For 8 crystals that contain cadmium, density, mean nearest-neighbour distance, band gap and formation energy were calculated with LDA using the unnamed plane-wave code. The results are given below.

| crystal | structure | density (g/cm³) | mean nearest-neighbour distance (Å) | band gap (eV) | formation energy (eV/atom) |
|---|---|---|---|---|---|
| MgCdTe2 | I-42d | 4.99 | 2.760 | 1.51 | −0.60 |
| CdNiO2 | P3m1 | 6.66 | 1.950 | 0.00 | −0.81 |
| MnCdO2 | P3m1 | 6.01 | 2.011 | 0.00 | −1.16 |
| MgCdO2 | I-42d | 5.27 | 2.003 | 1.20 | −2.04 |
| CdSn5Se6 | Cmm2 | 6.41 | 2.808 | 0.00 | −0.30 |
| Cd2Pb2Se3S | I4/mmm | 7.87 | 2.848 | 0.00 | −0.47 |
| MgCdSe2 | I-42d | 4.68 | 2.555 | 1.46 | −0.89 |
| MgCdS2 | I-42d | 3.66 | 2.437 | 2.09 | −1.10 |

Of the crystals listed, 4 contain magnesium. Their mean band gap is 1.56 eV, against 0.00 eV for the others. The data show a tendency for band gap to decrease as density increases: entries with a higher density mostly have a smaller band gap. MgCdTe2 and MgCdSe2 do not follow this tendency. MgCdTe2 has the higher density (4.99 g/cm³ against 4.68 g/cm³), but its band gap is larger (1.51 eV against 1.46 eV).